Calculated electron affinity, band gap and ionisation energy of sheets that contain sulfur

I used VASP 6.6.1 with r2SCAN+D3(BJ) to calculate the electron affinity, band gap and ionisation energy for 11 sheets that contain sulfur. The table gives the values I obtained. The crystal structures used here had already been relaxed with PBE+D3(BJ).

| crystal | form | electron affinity (eV) | band gap (eV) | ionisation energy (eV) |
|---|---|---|---|---|
| Sb2Te2S | 2 layers | 4.453 | 0.47 | 4.920 |
| Bi2S2O | 2 layers | 4.315 | 0.82 | 5.136 |
| Bi4Se3S3 | 2 layers | 5.127 | 0.84 | 5.969 |
| Sb4Se3S3 | 2 layers | 4.214 | 1.13 | 5.348 |
| Bi2S3 | turned 180°, S over S | 5.210 | 1.29 | 6.496 |
| GeS2 | 4 layers | 4.314 | 1.59 | 5.908 |
| GaInS2 | 4 layers | 4.263 | 1.69 | 5.950 |
| SnS2 | turned 180°, S over Sn | 5.281 | 1.76 | 7.044 |
| InS | 2 layers | 4.511 | 1.84 | 6.354 |
| Al2SeS | 2 layers | 4.023 | 2.04 | 6.062 |
| ZnPS3 | 3 layers | 3.645 | 2.64 | 6.286 |

In general I found that a larger band gap goes together with a higher ionisation energy, but not in every case. For Al2SeS and Bi2S3, the relation is reversed. The band gap of Al2SeS is larger (2.04 eV against 1.29 eV), but its ionisation energy is lower (6.062 eV against 6.496 eV). The 3 crystals that contain bismuth have a mean band gap of 0.98 eV, while the others have a mean of 1.65 eV.